## Computed formation energy and mean nearest-neighbour distance for crystals that contain nickel

For this table we took 10 crystals that contain nickel and ran PBEsol calculations in the unnamed plane-wave code to get their formation energy and mean nearest-neighbour distance. The mean atomic mass column came from the formulas, not from the calculations.

| crystal | mean atomic mass (u) | formation energy (eV/atom) | mean nearest-neighbour distance (Å) |
|---|---|---|---|
| ZnNi2O4 (spinel) | 35.25 | -1.030 | 1.9374 |
| TiNiSi (Pnma) | 44.88 | -0.918 | 2.3750 |
| Co3Ni4Si4 (P3m1) | 47.63 | -0.493 | 2.2790 |
| CoNiSi2 (P4/mmm) | 43.45 | -0.462 | 2.3926 |
| NiPdB (P4/mbm) | 58.64 | -0.195 | 2.1164 |
| In2NiCu (C2/m) | 87.97 | -0.136 | 2.5928 |
| In2Ni (P4/mmm) | 96.11 | -0.110 | 2.6540 |
| Ni2Cu5 (C2/m) | 62.16 | 0.012 | 2.4778 |
| Co2Ni3Cu2 (Cm) | 60.15 | 0.052 | 2.4288 |
| Ni8CN (P4/mmm) | 49.56 | 0.114 | 1.9847 |

There was a rough trend: a larger mean nearest-neighbour distance tended to come with a higher mean atomic mass. Take CoNiSi2 and NiPdB. CoNiSi2 had a larger mean nearest-neighbour distance (2.3926 Å vs. 2.1164 Å) but a lower mean atomic mass (43.45 u vs. 58.64 u), which went against the trend.